### Computed density, Fermi velocity and mean nearest-neighbour distance of selected crystals of space group P-6m2

The 7 crystals of space group P-6m2 in the following table were each treated with LDA in Quantum ESPRESSO, and the table shows the calculated density, Fermi velocity and mean nearest-neighbour distance.

| crystal | density (g/cm³) | mean Fermi velocity (×10⁵ m/s) | mean nearest-neighbour distance (Å) |
|---|---|---|---|
| Au3Sn | 16.1 | 11.4 | 2.8748 |
| NiIrRu2 | 14.8 | 4.1 | 2.5485 |
| WBC | 13.0 | 5.2 | 1.9142 |
| MoBC | 8.0 | 5.8 | 1.8894 |
| ZnGeN2 | 5.6 | 3.8 | 1.8484 |
| VBC | 5.6 | 4.5 | 1.8268 |
| Ti2SiGe | 5.0 | 3.0 | 2.5444 |

Crystals with a higher density tend to have a higher Fermi velocity as well, although the trend is not perfect. NiIrRu2 and MoBC go against this tendency. The density is higher for NiIrRu2 (14.8 g/cm³) than for MoBC (8.0 g/cm³), whereas the Fermi velocity of NiIrRu2, 4.1 ×10⁵ m/s, is lower than that of MoBC, 5.8 ×10⁵ m/s. Au3Sn has the highest Fermi velocity in the table, at 11.4 ×10⁵ m/s, whereas the lowest Fermi velocity belongs to Ti2SiGe, at 3.0 ×10⁵ m/s.